**Calculated electron affinity and ionisation energy of films with (100) faces that contain oxygen**

For 16 films with (100) faces that contain oxygen we calculated the electron affinity and ionisation energy with HSE06@PBE, running GPAW, and the results are summarised below. The crystal structures had been relaxed beforehand with PBEsol.

| crystal | crystal structure | film | electron affinity (eV) | ionisation energy (eV) |
|---|---|---|---|---|
| MgAs2O6(100) | P4_2/mnm | 8.9 Å | 6.1 | 9.595 |
| SnO2(100) | rutile | 7.2 Å | 6.2 | 9.170 |
| ZrGeO4(100) | Cmmm | 13.1 Å | 6.2 | 9.049 |
| NbAlO4(100) | C2/m | 17.4 Å | 3.7 | 8.917 |
| ZrO2(100) | – | 8 Å, O at the surface | 3.0 | 8.533 |
| SiGeSn2O8(100) | Cmm2 | 9.6 Å | 5.8 | 8.341 |
| Al2O3(100) | – | 12 Å, Al at the surface | 2.1 | 8.283 |
| LaNbSi2O8(100) | I-4m2 | 3.4 Å | 4.4 | 7.938 |
| GaInO3(100) | C2/m | 19.1 Å | 4.6 | 7.923 |
| AlGa2InO6(100) | – | 13 Å, Al at the surface | 4.2 | 7.880 |
| BaTa2O6(100) | Pbam | 12.2 Å | 2.5 | 7.050 |
| Hf3Sn2O10(100) | – | 9 Å, Sn at the surface | 4.8 | 6.740 |
| ZrHfO4(100) | Pmmn | 5.4 Å | 1.5 | 5.837 |
| Li2CdSiO4(100) | C2/m | 4.8 Å | 0.9 | 4.473 |
| K2HgO2(100) | I4/mmm | 5.8 Å | 2.4 | 4.319 |
| CsRbO2(100) | Imm2 | 10.5 Å | 0.9 | 3.296 |

On the whole, the electron affinity is larger where the ionisation energy is higher. One exception is ZrO2(100), whose ionisation energy of 8.533 eV is higher than the 6.740 eV of Hf3Sn2O10(100), whilst its electron affinity, 3.0 eV, is smaller than 4.8 eV. For ZrGeO4(100) and NbAlO4(100) the ionisation energy is almost equal (9.049 eV, 8.917 eV), whereas the electron affinity is 6.2 eV for one and 3.7 eV for the other.